We calculated the formation energy, Poisson's ratio, mean nearest-neighbour distance and shear modulus of 14 crystals that contain oxygen at the MACE-MPA-0+D3(BJ) level with MACE. The values are listed in the table below.

| crystal | structure | formation energy (eV/atom) | Poisson's ratio | mean nearest-neighbour distance (Å) | shear modulus (GPa) |
|---|---|---|---|---|---|
| Zn2Ag4Si2S7O | P1 | −0.66 | 0.38 | 2.153 | 14.83 |
| Ca2ZrPbO6 | P4/mmm | −2.49 | 0.30 | 2.247 | 65.55 |
| Ba2ScTaO6 | P4/mmm | −3.39 | 0.24 | 2.195 | 96.76 |
| NaTeHO4 | P2_1/c | −1.30 | 0.21 | 1.634 | 11.44 |
| BaSrZrPdO6 | F-43m | −2.53 | 0.29 | 2.194 | 71.95 |
| LuYO3 | R3c | −3.84 | 0.30 | 2.187 | 70.85 |
| NaPO3 | R-3c | −1.90 | 0.30 | 1.833 | 108.86 |
| Bi2IBrO2 | P4mm | −1.38 | 0.19 | 2.647 | 22.93 |
| Li2SnS2O | P1 | −1.30 | 0.32 | 2.115 | 17.31 |
| YAlO3 | C2/m | −3.35 | 0.30 | 1.971 | 75.12 |
| Mg2Zn2SiSnO8 | Imm2 | −2.29 | 0.33 | 1.886 | 63.40 |
| MgZn2GaInO6 | Pm | −1.93 | 0.36 | 1.979 | 43.12 |
| Ce2SnO6 | P-3m1 | −2.99 | 0.34 | 2.260 | 67.03 |
| AlIn7O12 | P1 | −1.93 | 0.31 | 2.075 | 71.92 |

The shear modulus and the formation energy are inversely correlated in this set: a higher shear modulus is mostly accompanied by a lower formation energy. The trend does not hold for NaPO3 and Ce2SnO6. The shear modulus is higher for NaPO3 (108.86 GPa) than for Ce2SnO6 (67.03 GPa), but the formation energy of NaPO3, −1.90 eV/atom, is higher than the −2.99 eV/atom of Ce2SnO6. The shear modulus ranges from 11.44 GPa for NaTeHO4 to 108.86 GPa for NaPO3. Although the shear modulus is nearly identical for LuYO3 (70.85 GPa) and AlIn7O12 (71.92 GPa), their formation energies differ markedly, at −3.84 eV/atom and −1.93 eV/atom.